## Calculated longitudinal speed of sound, elastic constant C12 and maximum zone-centre phonon frequency without LO shift of crystals of space group Fm-3m

Using LDA as implemented in the unnamed plane-wave code, we computed the longitudinal speed of sound, elastic constant C12 and maximum zone-centre phonon frequency without LO shift of 6 crystals of space group Fm-3m. The table below summarizes these values.

| crystal | longitudinal speed of sound (km/s) | C12 (GPa) | max. phonon at Γ, no LO shift (cm⁻¹) |
|---|---|---|---|
| BaLaZr2O6 | 6.28 | 94 | 811.8 |
| BaLaTi2O6 | 7.40 | 122 | 766.6 |
| CaSiF6 | 6.77 | 15 | 726.8 |
| Zn6SnO8 | 6.08 | 138 | 598.6 |
| LiAg7 | 4.15 | 106 | 296.4 |
| CoPt7 | 4.52 | 248 | 217.3 |

The longitudinal speed of sound ranges from 4.15 km/s for LiAg7 up to 7.40 km/s for BaLaTi2O6. In general, the longitudinal speed of sound is higher where the maximum zone-centre phonon frequency without LO shift is higher, although the trend is not strict. The trend does not hold for BaLaZr2O6 and BaLaTi2O6. Although the maximum zone-centre phonon frequency without LO shift of BaLaZr2O6, 811.8 cm⁻¹, is higher than that of BaLaTi2O6, 766.6 cm⁻¹, its longitudinal speed of sound is lower, at 6.28 km/s against 7.40 km/s. The 3 crystals that contain oxygen have a mean longitudinal speed of sound of 6.59 km/s, while the others average 5.15 km/s.